Shear modulus, elastic constant C13 and elastic constant C11 of crystals that contain caesium

Below are 7 crystals that contain caesium with their shear modulus, elastic constant C13 and elastic constant C11. The values come from PET-OMat-S+D3(BJ) calculations run in UPET. The mean atomic mass comes from the formula alone, not from the calculations.

```
crystal              shear modulus (GPa)  C13 (GPa)  mean atomic mass (u)  C11 (GPa)
Cs2SrZnBr6 (I4/m)                   7.56       20.8                    90         33
CsNaPb2Br6 (P4/mmm)                 8.54        5.5                   105         46
CsTlICl (P4mm)                      3.45        3.4                   125         22
CsZnP (P-6m2)                      20.94        8.6                    76         93
Cs4ZrHfBr12 (R-3m)                  5.86        8.8                    98         23
CsCdP (P4/nmm)                     16.30       15.1                    92         58
CsRbCa2I6 (P4/mmm)                  9.14        6.2                   106         39
```

There is a broad trend in the table. A higher elastic constant C11 tends to go with a higher shear modulus, though not in every case. Compare CsNaPb2Br6 with CsRbCa2I6. With 46 GPa against 39 GPa, CsNaPb2Br6 has the higher elastic constant C11. Its shear modulus, however, is lower, at 8.54 GPa against 9.14 GPa.